# Crystals of space group Pm-3m compared by volume per atom and density

Here are 19 crystals of space group Pm-3m, with their volume per atom and density as calculated with rev-vdW-DF2 using VASP 6.6.1. Of all the numbers in the table, only the mean atomic mass is fixed by the formula instead of calculated.

| crystal | mean atomic mass (u) | volume per atom (Å³) | density (g/cm³) |
|---|---|---|---|
| Ta3NbC4 | 85.5 | 11.15 | 12.73 |
| Ta3VC4 | 80.2 | 10.70 | 12.46 |
| Ta3AlC | 116.4 | 15.62 | 12.37 |
| Pb4TeSe3 | 149.2 | 30.79 | 8.04 |
| Pb4Te3Se | 161.3 | 33.37 | 8.03 |
| Zr4CN3 | 52.4 | 12.23 | 7.11 |
| AlCo3C | 43.2 | 10.15 | 7.06 |
| Sn | 118.7 | 28.94 | 6.81 |
| Sb | 121.8 | 29.76 | 6.79 |
| Te | 127.6 | 32.36 | 6.55 |
| Zr3VC4 | 46.6 | 12.03 | 6.43 |
| GeSn3Se4 | 93.1 | 26.08 | 5.93 |
| Ge3SnSe4 | 81.6 | 23.68 | 5.72 |
| Ti3VC4 | 30.3 | 9.76 | 5.16 |
| Sc3InN | 52.7 | 17.52 | 5.00 |
| Sc3InC | 52.3 | 18.54 | 4.69 |
| P | 31.0 | 14.65 | 3.51 |
| Sc3AlC | 34.8 | 18.08 | 3.19 |
| Na4BrCl3 | 34.8 | 23.10 | 2.50 |

By and large, the higher the mean atomic mass, the larger the volume per atom. Ta3NbC4 and Na4BrCl3 go against this tendency. Ta3NbC4 has the higher mean atomic mass (85.5 u against 34.8 u), yet its volume per atom is smaller than that of Na4BrCl3: 11.15 Å³ compared with 23.10 Å³. Among the 3 crystals that contain tellurium, the mean volume per atom is 32.17 Å³. For all the others it is 17.62 Å³.